For 11 crystals that contain indium, the longitudinal speed of sound, elastic constant C44, mean nearest-neighbour distance and shear modulus were calculated with PET-OMat-S, using UPET. The results are collected in the table that follows.

| crystal | longitudinal speed of sound (km/s) | C44 (GPa) | mean nearest-neighbour distance (Å) | shear modulus (GPa) |
|---|---|---|---|---|
| InB3N4 (P-43m) | 8.945 | 121.25 | 1.718 | 120 |
| Al2In3BN6 (P31m) | 6.913 | 71.63 | 1.832 | 79 |
| ZrTaInC (P-6m2) | 5.021 | 83.39 | 2.446 | 82 |
| InRu (CsCl type) | 4.799 | 90.87 | 2.802 | 67 |
| ScIn3C3 (P-6m2) | 4.493 | 11.66 | 2.173 | 23 |
| In5As2N3 (I-4m2) | 4.359 | 34.42 | 2.321 | 28 |
| Li2InNi (F-43m) | 4.158 | 41.50 | 2.680 | 25 |
| In8SbAs2P5 (R3m) | 4.150 | 21.28 | 2.609 | 25 |
| In4SbAsP2 (P-4m2) | 4.002 | 32.75 | 2.650 | 25 |
| In4CuPd (P4/mmm) | 3.405 | 21.80 | 2.779 | 21 |
| In8Ni2AgAu (P422) | 3.071 | 6.84 | 2.835 | 14 |

The highest elastic constant C44 in the table belongs to InB3N4 (121.25 GPa), the lowest to In8Ni2AgAu (6.84 GPa). Crystals with a higher elastic constant C44 tend, on the whole, to have a higher shear modulus as well. One departure from the rule concerns InRu and Al2In3BN6. Although InRu has the higher elastic constant C44 (90.87 GPa, compared with 71.63 GPa), its shear modulus of 67 GPa is lower than the 79 GPa of Al2In3BN6. The 3 crystals that contain nitrogen have a mean elastic constant C44 of 75.77 GPa, the others one of 38.76 GPa.